# Shear modulus, longitudinal speed of sound, effective hole mass and bulk modulus in a set of crystals that contain sulfur

The 8 crystals that contain sulfur in the table below are compared by their shear modulus, longitudinal speed of sound, effective hole mass and bulk modulus, which were computed with Quantum ESPRESSO at the PBEsol level.

| crystal | structure | shear modulus (GPa) | longitudinal speed of sound (km/s) | hole mass (mₑ) | bulk modulus (GPa) |
|---|---|---|---|---|---|
| Ca2SO | P4/mmm | 53.21 | 7.126 | 0.68 | 76 |
| ZnBeS2 | I-42d | 47.93 | 6.597 | 0.59 | 88 |
| Li8SeS3 | Pm-3m | 31.71 | 6.361 | 0.66 | 40 |
| LiNbS3 | R-3 | 23.82 | 4.589 | 0.79 | 40 |
| MgHgS2 | R3m | 16.29 | 3.997 | 0.25 | 58 |
| MgCdSeS | R3m | 16.24 | 4.327 | 0.39 | 54 |
| Mg2ZnHgTe3S | Pmm2 | 15.26 | 3.512 | 0.51 | 43 |
| Na4ZnCdS4 | I222 | 12.03 | 3.950 | 0.77 | 31 |

There is a tendency in the table for a higher shear modulus to go together with a higher longitudinal speed of sound, even if not every crystal fits it. Not all crystals fit this pattern, as the case of MgHgS2 and MgCdSeS shows: the shear modulus of MgHgS2 is higher (16.29 GPa against 16.24 GPa), while its longitudinal speed of sound is lower (3.997 km/s against 4.327 km/s). Taking only the 3 crystals that contain magnesium, the mean longitudinal speed of sound is 3.945 km/s, while for the remaining crystals it is 5.725 km/s.